Table of effective electron mass, Poisson's ratio, transverse speed of sound and longitudinal speed of sound for crystals with the zinc-blende structure

The table lists the effective electron mass, Poisson's ratio, transverse speed of sound and longitudinal speed of sound of 6 crystals with the zinc-blende structure. All values were calculated with PBE in SIESTA.

```
crystal  electron mass (mₑ)  Poisson's ratio  transverse speed of sound (km/s)  longitudinal speed of sound (km/s)
AlP                   0.331            0.259                             4.509                                 7.9
ZnO                   0.147            0.384                             2.209                                 5.1
CdSe                  0.059            0.360                             1.632                                 3.5
SiC                   0.298            0.158                             7.787                                12.2
InP                   0.038            0.277                             2.620                                 4.7
SnC                   0.066            0.210                             3.540                                 5.8
```

At the two ends of the range of effective electron mass stood AlP with 0.331 mₑ and InP with 0.038 mₑ. In most pairs of crystals, the one with the higher longitudinal speed of sound also had the larger effective electron mass. An example that did not follow was SiC against AlP. The longitudinal speed of sound was 12.2 km/s for SiC and 7.9 km/s for AlP, yet the effective electron mass of SiC (0.298 mₑ) was smaller than that of AlP (0.331 mₑ).